Worked example: density and volume per atom for crystals that contain strontium

Below are 18 crystals that contain strontium. Their density and volume per atom were computed at the PBE level with VASP. The calculations do not produce the mean atomic mass. That value is fixed by the composition of each crystal.

| crystal | structure | density (g/cm³) | volume per atom (Å³) | mean atomic mass (u) |
|---|---|---|---|---|
| SrMg3 | Pmm2 | 2.2 | 30.5 | 40.1 |
| SrAlO | P-6m2 | 3.6 | 20.2 | 43.5 |
| SrLaMg6 | Amm2 | 2.7 | 29.1 | 46.5 |
| Sr2MgAl3 | P6/mmm | 2.5 | 30.6 | 46.7 |
| SrCl2 | P6/mmm | 3.3 | 26.6 | 52.8 |
| SrAg2B2 | C2/m | 6.1 | 17.7 | 65.0 |
| SrTi | CsCl type | 3.7 | 30.1 | 67.7 |
| Sr3N | I4/mmm | 3.8 | 30.3 | 69.2 |
| Sr2V | antifluorite | 2.9 | 43.4 | 75.4 |
| Sr2Ga | rutile | 3.0 | 45.2 | 81.7 |
| Sr6MgAg | R-3m | 2.8 | 49.0 | 82.2 |
| SrCaI2 | P4/mmm | 4.6 | 34.1 | 95.4 |
| Sr4Bi | Pm-3m | 3.2 | 57.7 | 111.9 |
| Sr3Os | I4/mmm | 6.1 | 30.7 | 113.3 |
| Sr2WPb3C2 | P-4m2 | 7.7 | 27.1 | 125.6 |
| Sr2Hf2W | P3m1 | 8.6 | 27.6 | 143.2 |
| SrW2 | P-3m1 | 11.0 | 22.9 | 151.8 |
| SrHgIr3 | cubic perovskite | 11.3 | 25.4 | 173.0 |

The highest density in the table belongs to SrHgIr3, at 11.3 g/cm³. The lowest belongs to SrMg3, at 2.2 g/cm³. Compare any two crystals in the table. In most cases, the one with the higher density also has the higher mean atomic mass. An example against the trend is SrAg2B2 compared with Sr4Bi. With 6.1 g/cm³ against 3.2 g/cm³, SrAg2B2 has the higher density. Its mean atomic mass, however, is lower: 65.0 u against 111.9 u. Why is Sr4Bi less dense than SrAg2B2? It is not because its atoms are lighter, since they are heavier. Its atoms simply occupy more space: 57.7 Å³ for Sr4Bi against 17.7 Å³ for SrAg2B2. That difference in volume accounts for the lower density. We now average the density over two groups. For the 3 crystals that contain tungsten, the mean is 9.1 g/cm³. For all others it is 4.1 g/cm³.